## Calculated volume per atom, formation energy and density of crystals of two elements

We calculated the volume per atom, formation energy and density of 10 crystals of two elements. The calculations used LDA and were run in VASP. The formula alone gives the mean atomic mass. No calculation was needed for it.

```
crystal    structure  mean atomic mass (u)  volume per atom (Å³)  formation energy (eV/atom)  density (g/cm³)
NiCu            Cmmm                  61.1                10.493                      0.0543              9.7
TaN          WC type                  97.5                10.505                     −1.5677             15.4
ZnO         P4_2/mnm                  40.7                11.965                     −1.6860              5.6
V3Pd           Pm-3n                  64.8                13.060                     −0.1539              8.2
TiS          WC type                  40.0                14.020                     −1.7723              4.7
ZnAg       CsCl type                  86.6                14.612                     −0.0649              9.8
LiAu8         I4/mmm                 175.9                16.163                     −0.1682             18.1
Nb5Mo3           R32                  94.0                16.862                      0.1195              9.3
Ni3Sn4          C2/m                  93.0                17.008                     −0.3069              9.1
MgAg2    cubic Laves                  80.0                18.138                     −0.1087              7.3
```

In general, a higher mean atomic mass goes with a higher density. An exception to the trend: Nb5Mo3 has a higher mean atomic mass than ZnAg (94.0 u against 86.6 u), but a lower density (9.3 g/cm³ against 9.8 g/cm³). Why is Nb5Mo3 less dense than ZnAg? Its atoms are heavier, but they need more space. The volume per atom is 16.862 Å³ for Nb5Mo3 and 14.612 Å³ for ZnAg. This explains the result. The density is highest for LiAu8 (18.1 g/cm³) and lowest for TiS (4.7 g/cm³).